The following 10 crystals that contain chlorine were calculated with HSEsol in the unnamed plane-wave code, and the table reports their band gap and net spin moment per atom. All calculations start from structures relaxed with rVV10. The mean atomic mass column follows from the formula of each crystal and is included for reference.

```
crystal    structure  band gap (eV)  mean atomic mass (u)  net moment per atom (μB)
CrCl3            R-3           3.90                  39.6                       0.0
Co2CCl2        P-3m1           0.00                  40.2                       0.5
MnCl2      CdI2 type           4.50                  41.9                       1.7
MnCl2           R-3m           4.86                  41.9                       0.0
FeCl2      CdI2 type           0.00                  42.2                       1.3
NiCl2           R-3m           3.91                  43.2                       0.0
CoCl2      CdI2 type           4.02                  43.3                       1.0
CdNiCl4         C2/m           4.15                  52.2                       0.3
FeBrCl          P3m1           0.00                  57.1                       1.3
WMoBi2Cl2      P-6m2           0.00                 128.1                       0.3
```

The net spin moment per atom and the band gap appear to be unrelated for the crystals considered here.